For 7 crystals that contain tungsten we have calculated the longitudinal speed of sound, transverse speed of sound and Poisson's ratio with PBEsol, and the runs were done in VASP. The results are tabulated below.

| crystal | structure | longitudinal speed of sound (km/s) | transverse speed of sound (km/s) | Poisson's ratio |
|---|---|---|---|---|
| WPbO4 | I4_1/a | 3.57 | 1.7 | 0.35 |
| ZrAl6W | P4/mmm | 6.64 | 4.0 | 0.21 |
| WSiC2 | P6_3mc | 6.77 | 3.7 | 0.29 |
| WSi | Cmmm | 5.33 | 2.6 | 0.34 |
| WSi3C4 | P-43m | 7.65 | 4.1 | 0.29 |
| TaCo6W | P4/mmm | 6.21 | 3.5 | 0.27 |
| W3P2N | R32 | 5.57 | 2.7 | 0.34 |

Taken across the table, the crystals with the higher transverse speed of sound mostly show the higher longitudinal speed of sound too. ZrAl6W goes against this: its transverse speed of sound is higher than that of WSiC2 (4.0 km/s against 3.7 km/s), yet its longitudinal speed of sound is lower (6.64 km/s against 6.77 km/s).